Calculated density of states near the Fermi level, lattice parameter a and Drude plasma energy for crystals of space group R3m

Using GPAW 26.7.0 with PBE+D3(BJ), we computed the density of states near the Fermi level, lattice parameter a and Drude plasma energy of 6 crystals of space group R3m. The table gives the values.

| crystal | DOS within 0.2 eV of the Fermi level (states/eV per atom) | a (Å) | Drude plasma energy (eV) |
|---|---|---|---|
| NbS2 | 0.9 | 3.2994 | 3.2 |
| TaS2 | 0.7 | 3.3007 | 3.0 |
| NbSe2 | 0.9 | 3.4162 | 3.1 |
| TaSe2 | 0.8 | 3.4221 | 3.0 |
| NbTe2 | 0.9 | 3.6130 | 2.7 |
| TaTe2 | 0.9 | 3.6284 | 2.7 |

On the whole, the Drude plasma energy tended to be lower where the lattice parameter a was larger. Comparing NbSe2 with TaS2 gave an exception. NbSe2 had a larger lattice parameter a, 3.4162 Å against 3.3007 Å, and still a Drude plasma energy that was higher, 3.1 eV against 3.0 eV.